r2SCAN+D3(BJ) calculations in GPAW gave the band gap and net spin moment per atom listed here for 7 crystals that contain oxygen.

```
crystal             band gap (eV)  net moment per atom (μB)
CoO2 (CdI2 type)              0.0                      0.33
CuGeO3 (Pmma)                 0.9                      0.20
CuSiO3 (Pmma)                 1.3                      0.20
CuSnO3 (Pmma)                 0.0                      0.20
CuAs2O4 (P4_2/mbc)            1.6                      0.14
CuH4Cl2O2 (Pmna)              1.4                      0.11
CuPbH12N2O6 (P-1)             1.5                      0.05
```

Band gap and net spin moment per atom mostly run opposite: a larger band gap usually comes with a smaller net spin moment per atom. One exception is CuAs2O4 compared with CuH4Cl2O2: a larger band gap (1.6 eV against 1.4 eV), but a larger net spin moment per atom (0.14 μB against 0.11 μB). CoO2 has the largest net spin moment per atom in the table, 0.33 μB, and CuPbH12N2O6 the smallest net spin moment per atom, 0.05 μB.